### Calculated elastic constant C12 and mean nearest-neighbour distance of crystals of space group P-6m2

For 12 crystals of space group P-6m2, we collect here the elastic constant C12 and mean nearest-neighbour distance as calculated with MACE-MPA-0 using MACE.

| crystal | C12 (GPa) | mean nearest-neighbour distance (Å) |
|---|---|---|
| Ba2Zr2Te3Se3 | 29 | 2.9860 |
| Cd2AsI | 55 | 2.9576 |
| Ba6SiTeN2 | 21 | 2.8975 |
| Al9Ni | 70 | 2.7175 |
| Zn3Au | 61 | 2.6982 |
| NiPtRh6 | 198 | 2.6840 |
| In2Ni3Sn | 72 | 2.6403 |
| NdCoAuSi3 | 155 | 2.5593 |
| TiMo2N3 | 232 | 2.1595 |
| HfTaNb2C4 | 321 | 2.1306 |
| Y2MnNiO6 | 103 | 2.0031 |
| Sc2ZnGeO6 | 146 | 1.9469 |

The elastic constant C12 and the mean nearest-neighbour distance tend to run counter to each other, with a higher elastic constant C12 generally accompanied by a smaller mean nearest-neighbour distance. Still, there are departures from the trend, such as NiPtRh6 and Y2MnNiO6. Here NiPtRh6 has the higher elastic constant C12, at 198 GPa against 103 GPa, while its mean nearest-neighbour distance is larger, at 2.6840 Å against 2.0031 Å. The largest mean nearest-neighbour distance in the table belongs to Ba2Zr2Te3Se3 (2.9860 Å), and the smallest to Sc2ZnGeO6 (1.9469 Å).